Using VASP 6.6.1 with G0W0@PBE, we calculated the band gaps of 9 crystals that contain titanium. Here are the numbers. All calculations start from structures relaxed with PBE+D3(BJ). Unlike the other columns, the mean atomic mass is simply worked out from the formula.

| crystal | mean atomic mass (u) | band gap (eV) |
|---|---|---|
| HfTiCl8 (P2) | 51.00 | 5.01 |
| HfTiI8 (P2) | 124.16 | 2.54 |
| TiPBr (P3m1) | 52.91 | 1.60 |
| ZrTiS6 (Pm) | 41.43 | 1.48 |
| TiSnS4 (P3m1) | 49.14 | 1.25 |
| ZrHf2TiS8 (P2/m) | 62.71 | 1.19 |
| TiPtS4 (P2/m) | 61.86 | 1.01 |
| TiS3 (P2_1/m) | 36.01 | 0.98 |
| TiPtSe2S2 (Pm) | 77.50 | 0.65 |

Comparing the band gap with the mean atomic mass across the table shows no clear pattern. Among the 6 crystals that contain sulfur, the mean band gap comes to 1.09 eV. The other crystals reach a mean of 3.05 eV.